### Overview of the calculated effective electron mass, band gap and formation energy of crystals of space group P-1 that contain oxygen

Calculations with r2SCAN, carried out in VASP 6.6.1, provided the effective electron mass, band gap and formation energy of the 8 crystals of space group P-1 that contain oxygen given in the table.

\begin{tabular}{lrrr}
\hline
crystal & electron mass (mₑ) & band gap (eV) & formation energy (eV/atom) \\
\hline
Zn2PHO5 & 0.424 & 4.0 & -1.9572 \\
ZrSi2GeO8 & 0.625 & 3.2 & -2.7361 \\
SiGeS4O12 & 0.942 & 4.7 & -1.5272 \\
Li3AlMo2As2O14 & 2.812 & 3.3 & -2.1514 \\
LaYH2O4 & 0.597 & 4.4 & -2.8544 \\
SiGe2SnO8 & 0.284 & 2.6 & -2.0707 \\
MgGe2O5 & 0.334 & 3.4 & -2.1621 \\
V2AlGaO8 & 2.619 & 2.2 & -2.5890 \\
\hline
\end{tabular}

The effective electron mass is largest for Li3AlMo2As2O14 (2.812 mₑ) and smallest for SiGe2SnO8 (0.284 mₑ). The effective electron mass does not follow the formation energy in any clear way for these crystals. The 4 crystals that contain germanium have a mean effective electron mass of 0.546 mₑ, whereas the mean for the remaining crystals is 1.613 mₑ.